**Computed work function, maximum atomic spin moment and density of states near the Fermi level for a set of films that contain cobalt**

Using RPBE calculations run in SIESTA, the work function, maximum atomic spin moment and density of states near the Fermi level were determined for 9 films that contain cobalt. The results are shown below. Structural relaxation had been carried out with PBE before the properties were calculated.

```
crystal        crystal structure                    film  work function (eV)  max. spin moment of an atom (μB)  DOS within 0.2 eV of the Fermi level (states/eV per atom)
CoAuSe4(010)              P2_1/c                  12.0 Å                4.85                             1.116                                                        0.6
FeCo(010)                   Cmmm                  16.1 Å                4.49                             2.899                                                        0.8
CoCu(10-10)                P-3m1                   6.5 Å                4.42                             1.814                                                        0.8
Fe3Co2Ni(010)               Cmmm                   5.8 Å                4.30                             3.006                                                        1.0
Co3Mo(10-10)            P6_3/mmc                   4.4 Å                4.11                             1.588                                                        1.2
Co2Pd(11-20)           CdI2 type                   6.6 Å                4.03                             2.002                                                        1.1
CoAg(11-20)              WC type                   6.8 Å                3.89                             1.935                                                        1.1
Fe2Co5(100)                    –  8 Å, Fe at the surface                3.71                             2.998                                                        1.2
MnFeCo5(100)                   –  8 Å, Mn at the surface                3.42                             3.895                                                        1.1
```

The work function ranges from 3.42 eV for MnFeCo5(100) to 4.85 eV for CoAuSe4(010). Sorting the crystals by density of states near the Fermi level reveals a general tendency for the work function to be smaller where the density of states near the Fermi level is higher. Comparing Co3Mo(10-10) with MnFeCo5(100) shows a departure from the tendency: Co3Mo(10-10) has the higher density of states near the Fermi level (1.2 states/eV per atom versus 1.1 states/eV per atom) but the larger work function (4.11 eV versus 3.42 eV).